Point defects in crystals that contain cobalt: calculated density of states near the Fermi level and maximum atomic spin moment

Using LDA in CP2K, we computed the density of states near the Fermi level and maximum atomic spin moment of 11 point defects in crystals that contain cobalt. The table summarizes what came out. The structures used here were first relaxed with PBEsol. The tabulated values were then calculated on those fixed structures.

```
crystal     crystal structure                                                       defect  DOS within 0.4 eV of the Fermi level (states/eV per atom)  max. spin moment of an atom (μB)
ZrCoH3                   Cmcm                                                     12.5% Ni                                                        0.4                             0.000
CoNiSi2                  Pmm2                                 Ni vacancy, cell of 31 atoms                                                        0.4                             0.000
VCo4Ni3Si4                 Pm                                                       25% Cu                                                        0.8                             0.153
Al9Co7                  Pm-3m            Al-on-Co antisite (site 2 of 3), cell of 32 atoms                                                        0.5                             0.405
Al3CoCu2               P4/mmm  Co-on-Al antisite (next to 6 Al and 8 Cu), cell of 24 atoms                                                        0.4                             0.427
LaCoCuSi2               I-4m2                                   Ni-doped, cell of 25 atoms                                                        0.6                             0.659
CaCo2As2               I4/mmm                                                       10% Cu                                                        0.7                             0.665
Co2Ge                    Pnma                                                       25% As                                                        1.0                             0.708
Co                        hcp                                                     6.25% Zn                                                        0.9                             1.600
Mn2Co2N                  Cmmm                                    C-doped, cell of 25 atoms                                                        0.8                             2.539
CoNi                   P4/mmm                                                       25% Fe                                                        1.0                             2.681
```

In most rows, a higher density of states near the Fermi level is paired with a larger maximum atomic spin moment. Treat this as a tendency, not a rule. VCo4Ni3Si4 with 25% Cu and Ni-doped LaCoCuSi2 go against this tendency. The density of states near the Fermi level of VCo4Ni3Si4 with 25% Cu (0.8 states/eV per atom) is higher than that of Ni-doped LaCoCuSi2 (0.6 states/eV per atom), yet its maximum atomic spin moment (0.153 μB) is smaller than the maximum atomic spin moment of Ni-doped LaCoCuSi2 (0.659 μB). Co2Ge with 25% As and C-doped Mn2Co2N are a further exception. The density of states near the Fermi level is higher for Co2Ge with 25% As (1.0 states/eV per atom) than for C-doped Mn2Co2N (0.8 states/eV per atom), but the maximum atomic spin moment does not follow, since 0.708 μB for Co2Ge with 25% As is smaller than 2.539 μB for C-doped Mn2Co2N.